For this exercise we took 12 crystals of the NiAs type and calculated their lattice parameter a and density with CHGNet 0.3.0, using the chgnet package. The results are in the table. The mean atomic mass depended only on the formula, so it was not part of the calculated results.

```
crystal  a (Å)  mean atomic mass (u)  density (g/cm³)
VN        2.79                  32.5             6.22
FeSi      2.75                  42.0             6.11
AlAs      3.76                  51.0             4.54
NbN       3.03                  53.5             8.18
CrSe      3.79                  65.5             5.65
NbAs      3.38                  83.9             7.70
CrSb      4.08                  86.9             7.21
HfC       3.24                  95.3            11.96
TaN       2.99                  97.5            15.09
RhBi      4.17                 155.9            12.03
AuSn      4.38                 157.8            10.91
PtTe      4.19                 161.3            12.00
```

As a rule, a larger lattice parameter a went along with a higher mean atomic mass in this table. The rule was a tendency, and it had exceptions. Not all crystals followed this. Compared with TaN, AlAs had a larger lattice parameter a, 3.76 Å against 2.99 Å, and still a lower mean atomic mass, 51.0 u against 97.5 u.

The 3 crystals that contain nitrogen had a mean lattice parameter a of 2.94 Å. For the other crystals the mean was 3.75 Å. We then looked at a series in which one element moved down its group while the rest stayed the same: VN 2.79 Å, NbN 3.03 Å, TaN 2.99 Å. Here the lattice parameter a went up at some steps and down at others.